Computed minimum direct gaps for a set of crystals that contain selenium

Listed below are the minimum direct gaps of 10 crystals that contain selenium, as obtained from calculations at the PBE0@PBE level with GPAW. All structures were first relaxed using r2SCAN, and the present calculations were performed on these relaxed structures. The mean atomic mass requires no calculation of the kind reported here, since it is fixed by the chemical formula.

| crystal | structure | minimum direct gap (eV) | mean atomic mass (u) |
|---|---|---|---|
| SrMgSe2 | P4/mmm | 2.4 | 67.47 |
| Na3Y3Se5S | Cm | 4.1 | 63.55 |
| Mg3Zn3Cd2Se8 | Cmm2 | 3.1 | 70.35 |
| Ge2Sn6Te2Se5S | Pm | 2.0 | 96.23 |
| Ge6TeSe5 | Cm | 1.4 | 79.85 |
| MgBeSe2 | P3m1 | 4.4 | 47.81 |
| K2SeOF4 | Cmcm | 7.7 | 31.14 |
| MgHgSe2 | R3m | 1.7 | 95.71 |
| Pb4Te2SeS | Pmm2 | 1.5 | 149.38 |
| Lu3AsSe3 | R3m | 2.2 | 119.53 |

An inverse relation between minimum direct gap and mean atomic mass is apparent. Crystals whose minimum direct gap is larger generally have a lower mean atomic mass, though not in every case. One departure from the trend concerns Lu3AsSe3 and Ge6TeSe5. With 2.2 eV against 1.4 eV, Lu3AsSe3 has the larger minimum direct gap, but its mean atomic mass (119.53 u) is higher than that of Ge6TeSe5 (79.85 u). Of all entries, K2SeOF4 has the largest minimum direct gap and Ge6TeSe5 the smallest minimum direct gap, at 7.7 eV and 1.4 eV respectively.